Below, band gap, Grüneisen parameter, formation energy and density for 6 crystals that contain barium. All of it was calculated in VASP at the r2SCAN level.

```
crystal     structure  band gap (eV)  Grüneisen parameter at 300 K  formation energy (eV/atom)  density (g/cm³)
BaH2             Pnma           3.28                         0.999                       -0.64             4.19
BaSrNbAlO6      F-43m           3.46                         1.667                       -3.31             5.97
BaSi2          P4_332           0.18                         1.313                       -0.43             4.21
Ba2TiNbO6       Fm-3m           0.00                         1.762                       -3.33             6.28
Ba5Se4S          Immm           2.40                         1.400                       -2.39             4.78
Ba2NbAlO6       Fm-3m           3.46                         1.773                       -3.28             6.43
```

Ba2NbAlO6 has the largest Grüneisen parameter in the table, 1.773, while BaH2 has the smallest, 0.999. The ranking by density and the ranking by Grüneisen parameter match without exception.